I run PBEsol calculations in CP2K 2026.2 for 9 crystals that contain caesium, and the table shows the resulting volume per atom and band gap.

```
crystal            structure  volume per atom (Å³)  band gap (eV)
Cs4Au7Sn2               R-3m                31.416          0.000
Cs4Si3Te3               Fmm2                42.191          0.000
Cs2InAgBr6             Fm-3m                33.181          0.000
CsK                CsCl type                93.521          0.000
Cs2LiInBr6             Fm-3m                32.237          1.388
CsLuS2              P6_3/mmc                26.812          2.129
CsSrH3      cubic perovskite                22.370          2.517
Cs2NaBiCl6             Fm-3m                32.390          3.620
CsF                rock salt                26.678          5.332
```

The volume per atom and the band gap mostly run against each other. A larger volume per atom usually comes with a smaller band gap. Against this tendency, Cs2NaBiCl6 has a larger volume per atom than Cs4Au7Sn2 (32.390 Å³ against 31.416 Å³) and yet a larger band gap (3.620 eV against 0.000 eV). Nearly the same volume per atom, 32.237 Å³ for Cs2LiInBr6 and 32.390 Å³ for Cs2NaBiCl6, comes here with clearly different values of band gap: 1.388 eV and 3.620 eV.